Below are calculated values of Poisson's ratio and volume per atom for 9 crystals of space group P31m. The calculations used Stillinger-Weber in LAMMPS.

| crystal | Poisson's ratio | volume per atom (Å³) |
|---|---|---|
| CdHg5S6 | 0.324 | 25.1 |
| Zn3CdHg2Te3Se3 | 0.334 | 27.7 |
| Cd5HgSe6 | 0.270 | 27.8 |
| Cd3Hg3TeSe2S3 | 0.304 | 27.2 |
| ZnHg8Te6S3 | 0.349 | 29.9 |
| Zn6Te3SeS2 | 0.326 | 24.7 |
| Zn3Cd2HgTe3Se3 | 0.321 | 27.8 |
| Zn3Cd3TeSe3S2 | 0.277 | 25.1 |
| Zn6TeS5 | 0.333 | 21.3 |

Knowing the volume per atom of a crystal in this table says little about its Poisson's ratio. Averaged over the 6 crystals that contain mercury, the volume per atom is 27.6 Å³. Averaged over all others, it is 23.7 Å³. Of all entries, ZnHg8Te6S3 shows the largest volume per atom (29.9 Å³). The smallest volume per atom belongs to Zn6TeS5 (21.3 Å³).